Density and volume per atom of crystals that contain lead

Calculated with vdW-DF-cx in VASP 6.6.1, the density and volume per atom of 7 crystals that contain lead are summarized in the following table. The mean atomic mass is not a calculated quantity but follows directly from the chemical formula.

```
crystal   structure  mean atomic mass (u)  density (g/cm³)  volume per atom (Å³)
Si5Ge6Pb         Cm                    65             4.68                  23.2
ZnPbS2         P3m1                    84             5.45                  25.6
HgPbTe2       P-4m2                   166             6.74                  40.8
HgPbSe2       P-4m2                   141             6.87                  34.2
SnPbSeS         R3m                   109             6.92                  26.2
TiPbSeO2       Pmm2                    73             6.94                  17.5
VGaPb2O6     P4/mmm                    63             9.02                  11.6
```

HgPbTe2 shows the largest volume per atom in the set, 40.8 Å³, and VGaPb2O6 the smallest, 11.6 Å³. Across the table, volume per atom and mean atomic mass broadly rise together. Exceptions do occur. Si5Ge6Pb has a larger volume per atom than TiPbSeO2 (23.2 Å³ against 17.5 Å³), yet its mean atomic mass is lower (65 u against 73 u).